Calculated values of density, mean nearest-neighbour distance and shear modulus are given below for 13 crystals that contain silver. All were obtained with WC using SIESTA. Some of these crystals exist only on paper, and calculations of this kind do not show whether all of them can be made.

```
crystal     structure  density (g/cm³)  mean nearest-neighbour distance (Å)  shear modulus (GPa)
CuAgI2          P-4m2             5.94                                 2.64                    7
Cu3AgI4         P-43m             5.97                                 2.61                    8
AgInTe2         I-42d             5.88                                 2.78                   13
InTlAg2S4         I-4             5.56                                 2.51                   14
LiAgSnSb2       P-4m2             5.74                                 2.81                   14
AlGaAg2Te4        I-4             5.67                                 2.67                   15
Li2Ag          P6/mmm             4.30                                 2.63                   18
InAgSe2          R-3m             7.13                                 2.81                   25
InAgSeS           R3m             6.66                                 2.72                   25
YAg         CsCl type             7.16                                 3.09                   33
LuAg        CsCl type            10.99                                 3.03                   39
AgAu           P4/mmm            15.01                                 2.86                   39
Cu5Ag3         I4/mmm             9.81                                 2.66                   50
```

The shear modulus is mostly higher where the density is higher. This tendency is not followed by CuAgI2 and Li2Ag. Although CuAgI2 has the higher density (5.94 g/cm³ against 4.30 g/cm³), its shear modulus is lower (7 GPa against 18 GPa). For Cu3AgI4 relative to AlGaAg2Te4, too, the tendency is not observed. With 5.97 g/cm³ against 5.67 g/cm³, the density of Cu3AgI4 is higher, whereas its shear modulus of 8 GPa is lower than the value of 15 GPa found for AlGaAg2Te4. Among the crystals listed, Cu5Ag3 has the highest shear modulus, at 50 GPa, and CuAgI2 the lowest, at 7 GPa.